The rows hold 10 crystals of space group R-3m. Their effective hole mass and effective electron mass are calculated values, obtained with WC in FLEUR. Before these calculations, each structure was relaxed with PBEsol. The mean atomic mass was not computed. It is read off the chemical formula.

```
crystal   hole mass (mₑ)  electron mass (mₑ)  mean atomic mass (u)
Sc3In2N5             0.4                0.60                 43.45
YScGa2N4             0.7                0.44                 41.17
LiYS2                0.9                0.43                 39.99
YAlN2                0.5                0.31                 35.98
SiGe5N8              0.8                0.40                 35.95
ScGaN2               0.6                0.49                 35.67
Sc3Ga2N5             0.6                0.44                 34.43
NaCoO2               4.3                1.08                 28.48
Sc3Al2N5             0.5                0.32                 25.89
Al4C3                0.7                0.34                 20.57
```

Here the mean atomic mass of a crystal does not help to predict its effective electron mass. Replacing one element by the next in its group gives Sc3Al2N5 0.32 mₑ, Sc3Ga2N5 0.44 mₑ, Sc3In2N5 0.60 mₑ. The effective electron mass increases each time. The 3 crystals that contain aluminium have a mean effective electron mass of 0.32 mₑ. The others average 0.55 mₑ. The effective electron mass ranges from 0.31 mₑ for YAlN2 to 1.08 mₑ for NaCoO2.